Results for films with (001) faces: band gap, ionisation energy and electron affinity

The table that follows gives calculated values of band gap, ionisation energy and electron affinity for 8 films with (001) faces. All calculations were run in SIESTA 5.4.2 with PBE.

| crystal | crystal structure | film | band gap (eV) | ionisation energy (eV) | electron affinity (eV) |
|---|---|---|---|---|---|
| MgTi2O5(001) | Cmcm | 15.2 Å | 2.1 | 5.836 | 3.7 |
| ZrHfO4(001) | P2_1 | 5.3 Å | 3.3 | 4.490 | 1.2 |
| Ge(001) | P4_32_12 | 9.0 Å, H-capped | 1.4 | 5.093 | 3.7 |
| HfO2(001) | rutile | 6.4 Å | 4.3 | 6.265 | 2.0 |
| VMnO4(001) | P2_1/c | 7.3 Å | 0.2 | 6.030 | 5.8 |
| CsI(001) | rock salt | 7.8 Å | 4.3 | 5.202 | 0.9 |
| MgTa2O6(001) | P4_2/mnm | 4.6 Å | 1.6 | 7.285 | 5.7 |
| SiGeO4(001) | P2_1 | 7.1 Å | 2.7 | 7.963 | 5.2 |

Where the electron affinity is larger, the band gap is usually smaller. Counter to this trend, the electron affinity of SiGeO4(001) (5.2 eV) is larger than that of Ge(001) (3.7 eV), and yet the band gap of SiGeO4(001) (2.7 eV) is larger than that of Ge(001) (1.4 eV).